### On the minimum direct gap and formation energy of crystals that contain antimony

For 12 crystals that contain antimony, the minimum direct gap and formation energy were calculated with PBE, using Quantum ESPRESSO. The results are collected in the following table.

```
crystal	structure	minimum direct gap (eV)	formation energy (eV/atom)
BSbO4	P3_121	2.39	-1.53
BiSbTe2S	C2/m	0.43	-0.18
KBa4Sb3O	I4/mcm	1.08	-1.34
KLiNbSbO6	R3	2.56	-1.98
Ca4Sb2O	I4/mmm	1.20	-1.63
AlGa3Sb2P2	Pmm2	0.18	-0.25
Zr2Co2SbP	R3m	1.05	-0.81
NaAg2SbS4	I-42m	0.71	-0.35
GaSb2AsP2	Cm	0.59	0.05
InSbTe3	Cc	0.70	-0.13
LiAu2SbI6	P4/m	0.23	-0.11
Al3SbAsP	Imm2	1.12	-0.38
```

Where the minimum direct gap was larger, the formation energy was mostly lower. An exception was found in GaSb2AsP2 and AlGa3Sb2P2. Although the minimum direct gap was larger for GaSb2AsP2 (0.59 eV) than for AlGa3Sb2P2 (0.18 eV), the formation energy of GaSb2AsP2 was higher: 0.05 eV/atom against -0.25 eV/atom. The largest minimum direct gap in the table was that of KLiNbSbO6, 2.56 eV, and the smallest was that of AlGa3Sb2P2, 0.18 eV. The mean minimum direct gap was 1.81 eV for the 4 crystals that contain oxygen and 0.63 eV for the others.

These calculations said nothing about whether all the crystals could actually be made, and several existed only on paper.